Crystals that contain niobium and their density of states near the Fermi level and mean nearest-neighbour distance

For 7 crystals that contain niobium, we compute the density of states near the Fermi level and mean nearest-neighbour distance with HSEsol+SOC, using the unnamed code, and collect the results in the table below.

| crystal | DOS within 0.2 eV of the Fermi level (states/eV per atom) | mean nearest-neighbour distance (Å) |
|---|---|---|
| TaNbN2 (Pmma) | 0.12 | 2.183 |
| TiNb2GeC4 (P3m1) | 0.20 | 2.020 |
| NbB (Cmcm) | 0.20 | 2.131 |
| TiNb2SiC4 (P3m1) | 0.31 | 1.977 |
| TiNbCN (P4mm) | 0.33 | 2.132 |
| TiNb2WC4 (P3m1) | 0.41 | 2.051 |
| Nb5Mo3 (P4/mmm) | 0.62 | 2.739 |

Nb5Mo3 has the largest mean nearest-neighbour distance in the table (2.739 Å), and TiNb2SiC4 has the smallest mean nearest-neighbour distance (1.977 Å). For this set of crystals, knowing the mean nearest-neighbour distance tells us little about the density of states near the Fermi level.